With r2SCAN in the unnamed plane-wave code, the band gap, density and volume per atom were calculated for 6 crystals of space group Pnma that contain oxygen. The table collects the results. The mean atomic mass is not a result of the calculations. It follows directly from the chemical formula.

```
crystal  mean atomic mass (u)  band gap (eV)  density (g/cm³)  volume per atom (Å³)
ScAlO3                  23.99           4.02             3.78                10.533
Li2O                     9.96           6.58             2.19                 7.566
YTa3O9                  59.67           3.27             8.51                11.644
LaTa3O9                 63.52           3.30             8.64                12.202
Sr3SiO                  61.39           0.58             3.97                25.668
ScTa3O9                 56.29           3.18             8.38                11.151
```

- Of all entries, Li2O has the largest band gap (6.58 eV) and Sr3SiO the smallest (0.58 eV).
- On the whole, band gap and volume per atom move in opposite directions: where the band gap is larger, the volume per atom tends to be smaller.
- Against this tendency, LaTa3O9 has a larger band gap than ScTa3O9 (3.30 eV against 3.18 eV) but a larger volume per atom (12.202 Å³ against 11.151 Å³).
- Along ScTa3O9 3.18 eV, YTa3O9 3.27 eV, LaTa3O9 3.30 eV, where one element moves down its group of the periodic table, the band gap goes up at every step.